This section reports calculated minimum direct gap, ionisation energy and electron affinity for 13 sheets that contain bromine. All values come from HSE06@PBE calculations carried out in GPAW. Each structure had already been relaxed with rev-vdW-DF2, and these calculations were performed on the resulting geometries.

| crystal | form | minimum direct gap (eV) | ionisation energy (eV) | electron affinity (eV) |
|---|---|---|---|---|
| GaSBr | single layer | 2.4 | 6.96 | 4.690 |
| CdPbBr4 | single layer | 4.3 | 7.34 | 3.523 |
| WMoBr4O4 | 2 layers | 2.3 | 7.56 | 5.391 |
| SnPbBr4 | 2 layers | 3.2 | 6.98 | 4.020 |
| InBr | single layer | 3.2 | 5.50 | 2.292 |
| Ge2PBr | 2 layers | 1.7 | 5.72 | 4.098 |
| Al2InTlBr8 | 2 layers | 3.0 | 6.73 | 3.719 |
| MoBr2O2 | single layer | 2.4 | 7.62 | 5.289 |
| Sn2AsBr | 2 layers | 1.2 | 5.28 | 4.569 |
| Ge2BrN | 2 layers | 1.6 | 5.48 | 4.131 |
| PbBrF | single layer | 4.5 | 7.84 | 3.877 |
| WBr2O2 | 2 layers | 2.0 | 7.50 | 5.661 |
| PbBr2 | 2 layers | 3.6 | 7.54 | 4.004 |

The electron affinity ranges from 2.292 eV for InBr up to 5.661 eV for WBr2O2. The electron affinity and the minimum direct gap broadly move in opposite directions: entries whose electron affinity is larger mostly have a minimum direct gap that is smaller. An exception is MoBr2O2 compared with Ge2PBr: although the electron affinity of MoBr2O2 is larger (5.289 eV against 4.098 eV), its minimum direct gap is larger (2.4 eV against 1.7 eV). SnPbBr4 and Ge2PBr are practically level in electron affinity, with 4.020 eV and 4.098 eV, yet their minimum direct gap differs clearly, being 3.2 eV for the former and 1.7 eV for the latter.